The values in the table were not taken from experiment but calculated with PET-OMAD-S in UPET 0.3.1: they gave the elastic constant C13, elastic constant C12, Debye temperature and maximum zone-centre phonon frequency without LO shift of 17 crystals of space group R3m.

```
crystal       C13 (GPa)  C12 (GPa)  elastic Debye temperature (K)  max. phonon at Γ, no LO shift (cm⁻¹)
Ge4TeSe3           27.8      24.65                         231.40                                   156
SiSn2Pb5           23.1      24.82                         127.20                                   287
LiAlPI              4.6      26.53                         187.69                                   540
Al2Ga5Bi3As4       29.5      31.97                         227.11                                   337
Li2CdGe2Sn         26.8      33.76                         244.08                                   322
Zn5Te3Se2          31.3      36.48                         234.83                                   228
Zn3Be2Te3Se2       33.2      36.89                         268.26                                   533
Al3Ga2As5          33.3      41.67                         339.81                                   372
In5As2PN2          47.9      52.64                         248.57                                   512
Si9C               54.7      58.98                         589.43                                   731
Al5As2PN2          61.6      72.12                         409.70                                   693
CaTiPN             96.9      84.87                         543.51                                   484
MgSnN2             60.7      86.50                         459.05                                   660
Si6GeC7            58.9     109.05                        1018.35                                   891
HfNbSiC           127.3     111.72                         347.55                                   627
Y2Sc2GaN5          90.2     129.68                         588.46                                   629
TiNbN2            180.0     181.75                         418.48                                   558
```

At one end of the range stood Si6GeC7, with a maximum zone-centre phonon frequency without LO shift of 891 cm⁻¹, the highest maximum zone-centre phonon frequency without LO shift in the table. At the other end stood Ge4TeSe3, with 156 cm⁻¹. As a rule, though not without exceptions, the crystals with the higher maximum zone-centre phonon frequency without LO shift were also those with the higher Debye temperature.

This did not hold for LiAlPI and Li2CdGe2Sn. Although the maximum zone-centre phonon frequency without LO shift was higher for LiAlPI (540 cm⁻¹) than for Li2CdGe2Sn (322 cm⁻¹), the Debye temperature of LiAlPI (187.69 K) was lower than that of Li2CdGe2Sn (244.08 K). We also recorded an exception for HfNbSiC against CaTiPN. With maximum zone-centre phonon frequency without LO shift values of 627 cm⁻¹ and 484 cm⁻¹, HfNbSiC was the one with the higher maximum zone-centre phonon frequency without LO shift, but its Debye temperature (347.55 K) was lower than that of CaTiPN (543.51 K). The 3 crystals that contain carbon had a mean maximum zone-centre phonon frequency without LO shift of 750 cm⁻¹, against 451 cm⁻¹ for the rest.